**Change in volume per atom, maximum gap near the Fermi level and distance to the site's neighbours of point defects in crystals that contain tellurium**

We calculated the change in volume per atom, maximum gap near the Fermi level and distance to the site's neighbours of 6 point defects in crystals that contain tellurium with PBEsol. The calculations used the unnamed code. The table gives the results.

| crystal | crystal structure | defect | change in volume (%) | max. gap near the Fermi level (eV) | mean distance to neighbours (Å) |
|---|---|---|---|---|---|
| MgTe | R3m | Se-doped, cell of 42 atoms | -1.17 | 2.32 | 2.609 |
| ZnTe | wurtzite | Be-doped, cell of 36 atoms | -1.28 | 1.38 | 2.468 |
| Mg2Zn3Te5 | R3m | Cl-doped, cell of 40 atoms | -0.44 | 1.06 | 2.688 |
| Mg2InAgTe4 | I-42m | Ge-doped, cell of 32 atoms | -0.41 | 0.40 | 2.745 |
| Zn2TeSe | P2 | P-doped, cell of 24 atoms | -1.29 | 0.38 | 2.325 |
| Cd3TeSe2 | P3m1 | 12.5% P | -1.46 | 0.28 | 2.480 |

Ge-doped Mg2InAgTe4 has the largest change in volume per atom, -0.41 %. Cd3TeSe2 with 12.5% P has the smallest change in volume per atom, -1.46 %. In most cases, a larger distance to the site's neighbours goes with a larger change in volume per atom.

An exception is Cd3TeSe2 with 12.5% P. Its distance to the site's neighbours of 2.480 Å is larger than the 2.468 Å of Be-doped ZnTe. Its change in volume per atom of -1.46 % is smaller than the -1.28 % of Be-doped ZnTe. On average, the change in volume per atom is -0.67 % for the 3 crystals that contain magnesium. For the rest, it is -1.34 %.